### Crystals that contain ruthenium: mean nearest-neighbour distances

For 12 crystals that contain ruthenium, the mean nearest-neighbour distances were calculated with PET-OMat-S in UPET and are given below. No calculation is involved in the mean atomic mass. It is fixed by the formula.

| crystal | structure | mean atomic mass (u) | mean nearest-neighbour distance (Å) |
|---|---|---|---|
| NbV2RuO8 | C2/m | 35.32 | 1.9659 |
| Al2NiRu | I4/mmm | 53.43 | 2.5379 |
| RuMo2N3 | P-6m2 | 55.83 | 2.1383 |
| Ta3RuO8 | Cmmm | 64.33 | 2.0172 |
| Co2PdRuGe2 | P-6m2 | 78.44 | 2.4779 |
| CoRu5 | P-6m2 | 94.05 | 2.6022 |
| RhRu3 | P-6m2 | 101.53 | 2.6484 |
| RhRu | WC type | 101.99 | 2.6719 |
| GdRu3 | Cu3Au type | 115.11 | 2.8671 |
| TaRu3 | P6_3/mmc | 121.04 | 2.7328 |
| Ta2RuW | P4/mmm | 161.70 | 2.7767 |
| Ir2Ru | CdI2 type | 161.84 | 2.6934 |

- The mean atomic mass follows the mean nearest-neighbour distance in most cases: a larger mean nearest-neighbour distance, a higher mean atomic mass.
- Compare GdRu3 and Ir2Ru: mean nearest-neighbour distance 2.8671 Å and 2.6934 Å, mean atomic mass 115.11 u and 161.84 u. Despite the larger mean nearest-neighbour distance, GdRu3 has the lower mean atomic mass.
- The mean nearest-neighbour distance ranges from 1.9659 Å for NbV2RuO8 to 2.8671 Å for GdRu3.